All values below are calculated results, not measurements: density and minimum optical phonon frequency of 10 crystals that contain antimony, obtained with PET-MAD-S 1.6 using UPET.

\begin{tabular}{lrr}
\hline
crystal & density (g/cm³) & min. optical phonon at Γ (cm⁻¹) \\
\hline
Al2Ga2SbP3 (Amm2) & 3.77 & 54.04 \\
Al6Sb3As2P (Pm) & 3.82 & 49.91 \\
BSbAsP (R3m) & 5.15 & 62.70 \\
AlGa3InSb5 (R3m) & 5.27 & 29.30 \\
Ga4B2Sb3N3 (Cm) & 5.77 & -60.63 \\
Ge2BiSb3Se8 (C222) & 5.99 & -144.63 \\
InBSbN (P3m1) & 6.24 & 73.59 \\
MgAuSb (half-Heusler) & 8.36 & 126.93 \\
AuSb2 (fluorite) & 9.20 & 81.13 \\
Pd12Sn3Sb (Fmm2) & 11.29 & 44.10 \\
\hline
\end{tabular}

There is no discernible trend of minimum optical phonon frequency with density among these entries. Density ranges from 3.77 g/cm³ for Al2Ga2SbP3 to 11.29 g/cm³ for Pd12Sn3Sb. Splitting the table, the 3 crystals that contain phosphorus average 4.25 g/cm³ in density, against 7.45 g/cm³ for all others. In this table an imaginary frequency is listed as a negative number. Any such entry shows that the structure, as given, is not stable.